Below are 15 crystals of three elements with their volume per atom and shear modulus, each calculated with PET-OMat-S using UPET.

| crystal | structure | volume per atom (Å³) | shear modulus (GPa) |
|---|---|---|---|
| Al2CO | P-4m2 | 11.312 | 102.3 |
| CrCoSi | P6_3/mmc | 11.377 | 70.8 |
| TiCo8W3 | P3m1 | 12.061 | 101.7 |
| Hf3C2N | I4/mmm | 12.246 | 179.8 |
| Ti3SnC4 | P-43m | 14.100 | 41.4 |
| AlIn3N4 | Pm | 14.566 | 65.7 |
| ZrTi3Si4 | Cmc2_1 | 15.728 | 89.4 |
| ZrHfGa6 | I4mm | 17.436 | 51.3 |
| Si9SnC2 | Cm | 17.527 | 59.2 |
| MgCdAg2 | Heusler | 18.960 | 21.2 |
| YInP2 | R-3m | 22.088 | 30.5 |
| TaCu3Se4 | I-42m | 22.310 | 16.9 |
| Ge7Sn8C | F-43m | 28.116 | 26.9 |
| Sc2GaBi3 | P-6m2 | 28.911 | 8.9 |
| Sr2SbCl | P3m1 | 40.623 | 7.2 |

A larger volume per atom generally goes along with a lower shear modulus in this table, although the trend is not strict. Hf3C2N runs against this trend. Its volume per atom is larger than that of CrCoSi (12.246 Å³ against 11.377 Å³), yet its shear modulus is higher (179.8 GPa against 70.8 GPa).